## The density, mean nearest-neighbour distance and density of states near the Fermi level of crystals of space group P6/mmm

Below you will find 9 crystals of space group P6/mmm. Their density, mean nearest-neighbour distance and density of states near the Fermi level were calculated with PBEsol, and GPAW was the program used. Strictly speaking, the mean atomic mass is not a result of these calculations but a value that follows from the formula.

```
crystal  density (g/cm³)  mean nearest-neighbour distance (Å)  mean atomic mass (u)  DOS within 0.2 eV of the Fermi level (states/eV per atom)
LiPt3B              14.2                               2.2498                 120.6                                                      0.302
IrSn                13.2                               2.7167                 155.5                                                      0.307
LuRu3B2             10.9                               2.3029                  83.3                                                      0.604
CaCu5                6.8                               2.5448                  59.6                                                      0.406
YC2                  6.5                               1.9826                  37.6                                                      0.403
AuC6                 5.2                               1.6541                  38.4                                                      0.192
CuC6                 3.7                               1.5591                  19.4                                                      0.246
AgC6                 3.2                               1.6863                  25.7                                                      0.131
AlB2                 3.2                               1.9490                  16.2                                                      0.124
```

Among these crystals, LuRu3B2 has the highest density of states near the Fermi level (0.604 states/eV per atom). The lowest value, 0.124 states/eV per atom, is found for AlB2. As a general pattern, the density of states near the Fermi level tends to be higher where the density is higher. Some crystals may not follow it. Looking closely, LiPt3B and CaCu5 do not fit the pattern. The density is 14.2 g/cm³ for LiPt3B and 6.8 g/cm³ for CaCu5, while the density of states near the Fermi level is 0.302 states/eV per atom for LiPt3B and 0.406 states/eV per atom for CaCu5, so the density of states near the Fermi level of LiPt3B is lower.